## Films that contain nitrogen compared by electron affinity and ionisation energy

Calculated values of electron affinity and ionisation energy for 10 films that contain nitrogen are collected in the table. The calculations used LDA in SIESTA. The crystal structures were relaxed beforehand with another method, PBE.

\begin{tabular}{lrrrr}
\hline
crystal & crystal structure & film & electron affinity (eV) & ionisation energy (eV) \\
\hline
ScGaN2(11-20) & P3m1 & 6.7 Å & 2.56 & 4.581 \\
Y2Sc3N5(100) & C2/m & 14.3 Å & 2.86 & 2.954 \\
YScN2(110) & P4/mmm & 9.5 Å & 3.20 & 3.231 \\
Sc3AlN4(11-20) & R-3m & 4.7 Å & 3.41 & 3.431 \\
HfMoN2(11-20) & P-6m2 & 4.4 Å & 3.41 & 3.470 \\
MgAl2N2(11-20) & R-3m & 4.5 Å & 3.66 & 3.912 \\
Al2PN(11-20) & P3m1 & 7.0 Å & 3.94 & 5.398 \\
GaN(110) & zinc blende & 8.0 Å & 4.54 & 5.972 \\
ScB2N3(100) & C2/m & 10.9 Å & 4.63 & 4.753 \\
Ge3N4(0001) & P6\_3/m & 6.2 Å & 5.36 & 6.305 \\
\hline
\end{tabular}

Ge3N4(0001) shows the highest ionisation energy here (6.305 eV), Y2Sc3N5(100) the lowest (2.954 eV). On the whole, the crystals with a larger electron affinity are also those with a higher ionisation energy, with some exceptions. Against the trend, the ionisation energy of Sc3AlN4(11-20) (3.431 eV) is lower than that of ScGaN2(11-20) (4.581 eV), even though the electron affinity of Sc3AlN4(11-20) is larger, 3.41 eV against 2.56 eV. A mean ionisation energy of 3.790 eV belongs to the 5 crystals that contain scandium. For the remaining crystals it is 5.011 eV.